Below you find the band gap, electron affinity and ionisation energy for 9 films with (001) faces. The numbers are calculated values. We used LDA in SIESTA 5.4.2. The structures used here come from an earlier relaxation with PBE.

<table>
<tr><th>crystal</th><th>crystal structure</th><th>film</th><th>band gap (eV)</th><th>electron affinity (eV)</th><th>ionisation energy (eV)</th></tr>
<tr><td>ScInN2(001)</td><td>–</td><td>9 Å, In at the surface</td><td>0.35</td><td>3.99</td><td>4.3</td></tr>
<tr><td>NaBiSe2(001)</td><td>Fd-3m</td><td>6.0 Å</td><td>1.68</td><td>3.49</td><td>5.2</td></tr>
<tr><td>CaSnO3(001)</td><td>Pnma</td><td>5.6 Å</td><td>1.76</td><td>3.62</td><td>5.4</td></tr>
<tr><td>ScAlN2(001)</td><td>–</td><td>9 Å, Al at the surface</td><td>0.41</td><td>5.27</td><td>5.7</td></tr>
<tr><td>SnS2(001)</td><td>Fd-3m</td><td>7.9 Å</td><td>0.79</td><td>5.34</td><td>6.1</td></tr>
<tr><td>Ag2SO4(001)</td><td>Fddd</td><td>12.3 Å</td><td>1.29</td><td>5.19</td><td>6.5</td></tr>
<tr><td>HfCdO3(001)</td><td>C2/m</td><td>14.1 Å</td><td>2.46</td><td>4.04</td><td>6.5</td></tr>
<tr><td>Ga2Ge2O7(001)</td><td>C2/c</td><td>13.9 Å</td><td>2.49</td><td>5.09</td><td>7.6</td></tr>
<tr><td>GeO2(001)</td><td>rutile</td><td>5.8 Å</td><td>2.02</td><td>6.25</td><td>8.3</td></tr>
</table>

The largest band gap belongs to Ga2Ge2O7(001) (2.49 eV). The smallest band gap belongs to ScInN2(001) (0.35 eV). In most cases a higher ionisation energy goes with a larger band gap. Compare ScAlN2(001) with NaBiSe2(001). The ionisation energy is 5.7 eV for ScAlN2(001) and 5.2 eV for NaBiSe2(001). By the tendency, you would expect the opposite of what we find: the band gap of ScAlN2(001) is smaller, 0.41 eV against 1.68 eV. Also look at SnS2(001) and CaSnO3(001). With 6.1 eV, SnS2(001) has a higher ionisation energy than CaSnO3(001), which has 5.4 eV. The band gap does not follow. It is 0.79 eV for SnS2(001) and 1.76 eV for CaSnO3(001). So the band gap of SnS2(001) is smaller. The 5 crystals that contain oxygen have a mean band gap of 2.00 eV. For the others the mean is 0.81 eV.